This table brings together the band gaps of 6 crystals that contain sulfur. The numbers come from calculations with PBE0 in VASP 6.6.1. Before these calculations, all structures had been relaxed with r2SCAN+rVV10. The column with the mean atomic mass needs no calculation, since it follows from the chemical formula.

<table>
<tr><th>crystal</th><th>structure</th><th>mean atomic mass (u)</th><th>band gap (eV)</th></tr>
<tr><td>BS</td><td>R-3m</td><td>21.44</td><td>3.67</td></tr>
<tr><td>AlS</td><td>R-3m</td><td>29.52</td><td>2.84</td></tr>
<tr><td>CrSiS3</td><td>R-3</td><td>35.25</td><td>2.75</td></tr>
<tr><td>WMo3S8</td><td>Imm2</td><td>60.68</td><td>2.13</td></tr>
<tr><td>InS</td><td>R-3m</td><td>73.44</td><td>2.22</td></tr>
<tr><td>Bi4Te3S3</td><td>C2/m</td><td>131.49</td><td>0.95</td></tr>
</table>

The mean atomic mass and the band gap pull in opposite directions. A higher mean atomic mass usually means a smaller band gap. Not every crystal fits, though. InS has a mean atomic mass of 73.44 u against 60.68 u for WMo3S8, but its band gap, at 2.22 eV, is larger than the 2.13 eV of WMo3S8. At the top of the range, the band gap of BS is largest, at 3.67 eV. At the bottom sits Bi4Te3S3, with 0.95 eV.